# Computed formation energy, volume per atom and maximum atomic spin moment, crystals of space group P6_3/mmc

The table below lists the formation energy, volume per atom and maximum atomic spin moment of 11 crystals of space group P6_3/mmc, which we calculate with PBE+U in VASP.

| crystal | formation energy (eV/atom) | volume per atom (Å³) | max. spin moment of an atom (μB) |
|---|---|---|---|
| Rb3MgFe2F9 | -3.031 | 15.3 | 3.78 |
| Ca2EuAl3Si3 | -0.412 | 22.8 | 6.72 |
| Gd3Ni7BP | -0.486 | 14.3 | 6.94 |
| K3MnZn2F9 | -2.886 | 15.2 | 4.67 |
| Sr3Cr2MoO9 | -2.732 | 12.7 | 2.83 |
| K3Cr2F9 | -3.090 | 16.0 | 2.89 |
| Ba3Mn2WO9 | -2.632 | 14.1 | 4.06 |
| Gd3NiPt6C2 | -0.330 | 16.3 | 6.99 |
| Cs4V2O7 | -2.371 | 25.4 | 0.00 |
| Mn4AlGaO7 | -2.173 | 12.4 | 4.55 |
| Mg4GaFeO7 | -2.594 | 11.7 | 4.33 |

Gd3NiPt6C2 shows the largest maximum atomic spin moment in the table, at 6.99 μB, while Cs4V2O7 has the smallest, at 0.00 μB. In most cases, a larger maximum atomic spin moment goes together with a higher formation energy. Compare K3MnZn2F9 with Cs4V2O7: K3MnZn2F9 has the larger maximum atomic spin moment, 4.67 μB against 0.00 μB, while its formation energy of -2.886 eV/atom is lower than the -2.371 eV/atom of Cs4V2O7.